Listed here are 13 crystals that contain platinum together with their density, Young's modulus and maximum zone-centre phonon frequency without LO shift, which were obtained from SevenNet-0 calculations in SevenNet.

<table>
<tr><th>crystal</th><th>density (g/cm³)</th><th>Young's modulus (GPa)</th><th>max. phonon at Γ, no LO shift (cm⁻¹)</th></tr>
<tr><td>Pt2SiGe (P2_1/m)</td><td>12.519</td><td>35.97</td><td>343</td></tr>
<tr><td>SrCaCdPt2 (Imm2)</td><td>8.626</td><td>50.46</td><td>161</td></tr>
<tr><td>Pt2SiGe (Pmn2_1)</td><td>12.484</td><td>51.37</td><td>362</td></tr>
<tr><td>PdPtSiGe (P2_1/m)</td><td>10.414</td><td>58.83</td><td>314</td></tr>
<tr><td>PtRuSiGe (Pmc2_1)</td><td>10.664</td><td>73.14</td><td>328</td></tr>
<tr><td>NiPtIr2Ge4 (Pm)</td><td>12.297</td><td>83.51</td><td>218</td></tr>
<tr><td>MnAl4Pt (I4/mmm)</td><td>6.060</td><td>90.26</td><td>324</td></tr>
<tr><td>Ni3PtSi3Ge (Pm)</td><td>8.206</td><td>99.60</td><td>359</td></tr>
<tr><td>FeCoNiPt (Pmmm)</td><td>12.351</td><td>113.58</td><td>196</td></tr>
<tr><td>Fe4Ni3Pt (C2/m)</td><td>10.461</td><td>134.75</td><td>249</td></tr>
<tr><td>CuPtO2 (R-3m)</td><td>10.941</td><td>141.35</td><td>754</td></tr>
<tr><td>Fe2Ni5Pt (Pmmm)</td><td>10.712</td><td>147.55</td><td>249</td></tr>
<tr><td>CoPtRu2Si4 (Pm)</td><td>8.739</td><td>156.98</td><td>368</td></tr>
</table>

Here the Young's modulus and the density appear to be largely unrelated.